Results for crystals of three elements: bulk modulus and density

Here we turn to 12 crystals of three elements. Their bulk modulus and density, as listed in the table, come from calculations with MACE-MPA-0 performed in MACE.

| crystal | structure | bulk modulus (GPa) | density (g/cm³) |
|---|---|---|---|
| GePb2C | Pmn2_1 | 47.53 | 8.5 |
| Mn2AlSb | P2_1 | 85.40 | 7.1 |
| ThLaZn4 | Pmmm | 52.36 | 7.9 |
| Sc2GeO5 | C2/c | 137.29 | 3.9 |
| Ni3IrSi8 | R-3m | 164.05 | 5.9 |
| ZnInPt6 | P4/mmm | 190.08 | 17.6 |
| Ir2Si2Ge | I4/mmm | 165.72 | 10.7 |
| ZrSiO4 | P-42_1m | 202.71 | 4.9 |
| Ge2N2O | C2/m | 168.06 | 5.9 |
| GdCo3Ni2 | Cmmm | 156.16 | 9.0 |
| Pd2TeS3 | P2_1 | 81.55 | 6.4 |
| Ni3Ag3Sn2 | P-4m2 | 110.83 | 9.6 |

The bulk modulus gives little indication of the density here.